For 12 crystals of four elements, we calculated the Debye temperature, mean nearest-neighbour distance and longitudinal speed of sound with MACE-MPA-0+D3(BJ), running MACE. Here is what came out.

```
crystal              elastic Debye temperature (K)  mean nearest-neighbour distance (Å)  longitudinal speed of sound (km/s)
Hf4Si3GeO16 (P-43m)                          282.1                                 1.70                               6.295
CaAl2Ga2O7 (P-1)                             467.2                                 1.82                               6.581
LuV2BiO8 (I-4)                               403.1                                 1.86                               5.591
SiGeSn2O8 (Imm2)                             586.9                                 1.87                               7.309
Sc3Al4GaN8 (Cm)                              626.8                                 1.93                               8.284
Hf3Ge3N4O6 (Amm2)                            423.7                                 1.95                               5.628
La2AlGaO6 (R-3)                              544.6                                 2.02                               6.755
Ba2CuAgO3 (Cm)                               206.7                                 2.08                               3.602
SrZr2PbO6 (Pmm2)                             401.4                                 2.17                               5.743
Ba2YNbO6 (P4/mmm)                            472.3                                 2.23                               6.250
NaCaIn3P4 (P-43m)                            230.5                                 2.64                               4.474
Ac4BrCl3O4 (I4mm)                            246.0                                 2.71                               3.997
```

Sc3Al4GaN8 comes out on top for longitudinal speed of sound with 8.284 km/s, while Ba2CuAgO3 sits at the bottom with 3.602 km/s. Where the longitudinal speed of sound is higher, the Debye temperature is usually higher too. Hf4Si3GeO16 and Hf3Ge3N4O6 go against this. The longitudinal speed of sound of Hf4Si3GeO16 is higher (6.295 km/s versus 5.628 km/s), but its Debye temperature, 282.1 K, is lower than the 423.7 K of Hf3Ge3N4O6. The 3 crystals that contain gallium have a mean longitudinal speed of sound of 7.207 km/s, compared with 5.432 km/s for the rest. The longitudinal speed of sound barely separates Hf4Si3GeO16 from Ba2YNbO6, at 6.295 km/s and 6.250 km/s, while the Debye temperature does, at 282.1 K and 472.3 K.